This table gives calculated values of Poisson's ratio, formation energy and elastic constant C13 for 9 crystals that contain palladium. The calculations were done with SevenNet-l3i5 in SevenNet 0.13.0.

| crystal | Poisson's ratio | formation energy (eV/atom) | C13 (GPa) |
|---|---|---|---|
| Ni2Pd (P-3m1) | 0.336 | 0.060 | 109.8 |
| Co12PdIr3 (P-6m2) | 0.342 | 0.035 | 118.8 |
| MnPd9Pt2 (P-3m1) | 0.346 | -0.089 | 110.0 |
| TiFeNi3Pd3 (P-4m2) | 0.349 | -0.305 | 151.3 |
| Ag2Pd7 (P-31m) | 0.362 | -0.036 | 102.9 |
| AlGaFePd (P4mm) | 0.374 | -0.524 | 185.3 |
| InAu2Pd (P3m1) | 0.414 | -0.118 | 100.3 |
| In2Pd (P4/mmm) | 0.432 | -0.363 | 52.5 |
| La3Pd2 (R-3) | 0.460 | -0.674 | 40.9 |

Broadly speaking, where the Poisson's ratio is higher, the formation energy is lower. Not every pair follows this. The formation energy of Ag2Pd7 (-0.036 eV/atom) is higher than that of MnPd9Pt2 (-0.089 eV/atom), even though Ag2Pd7 has a higher Poisson's ratio, 0.362 against 0.346.